**Films with (11-20) faces that contain silicon: work function, density of states near the Fermi level and surface energy**

The table lists 15 films with (11-20) faces that contain silicon together with their work function, density of states near the Fermi level and surface energy, calculated with PBEsol in SIESTA.

| crystal | crystal structure | film | work function (eV) | DOS within 0.2 eV of the Fermi level (states/eV per atom) | surface energy (J/m²) |
|---|---|---|---|---|---|
| Ni2Pt2SiGe(11-20) | P3m1 | 5.9 Å | 4.755 | 0.7 | 1.964 |
| Co2NiSi6(11-20) | P-3m1 | 7.5 Å | 4.944 | 0.5 | 1.923 |
| Y2Sc2Si3(11-20) | P-6m2 | 7.1 Å | 3.406 | 0.9 | 1.223 |
| Y3Si2I(11-20) | P-3m1 | 8.3 Å | 3.168 | 0.5 | 1.258 |
| SrAl2Si2(11-20) | P-3m1 | 6.3 Å | 3.619 | 0.3 | 1.019 |
| SnGeSiC(11-20) | P3m1 | 5.6 Å | 4.902 | 0.4 | 1.110 |
| Si3Ge2C(11-20) | P3m1 | 7.3 Å | 4.626 | 0.2 | 0.754 |
| Co3Si2(11-20) | P-6m2 | 3.8 Å | 4.779 | 1.0 | 2.211 |
| CaSi2(11-20) | R-3m | 7.7 Å | 3.351 | 0.3 | 1.051 |
| Ti2Co2NiSi4(11-20) | P3m1 | 5.6 Å | 4.302 | 0.7 | 2.057 |
| Fe2Si(11-20) | P-3m1 | 3.9 Å | 4.654 | 0.9 | 2.416 |
| TiTaSi2(11-20) | R-3m | 7.1 Å | 4.415 | 0.7 | 2.104 |
| Co2NiMo2Si4(11-20) | P3m1 | 7.5 Å | 4.506 | 0.7 | 2.324 |
| FePdSi4(11-20) | R-3m | 3.8 Å | 4.639 | 0.5 | 1.639 |
| Si3GeSn2C4(11-20) | R3m | 5.1 Å | 4.642 | 0.3 | 1.470 |

Crystals with a higher density of states near the Fermi level tend to have a higher surface energy as well. A counterexample is provided by Y2Sc2Si3(11-20) and Co2NiSi6(11-20). The density of states near the Fermi level is 0.9 states/eV per atom for Y2Sc2Si3(11-20) and 0.5 states/eV per atom for Co2NiSi6(11-20), so that of Y2Sc2Si3(11-20) is higher. The surface energy is 1.223 J/m² for Y2Sc2Si3(11-20) and 1.923 J/m² for Co2NiSi6(11-20), so that of Y2Sc2Si3(11-20) is lower.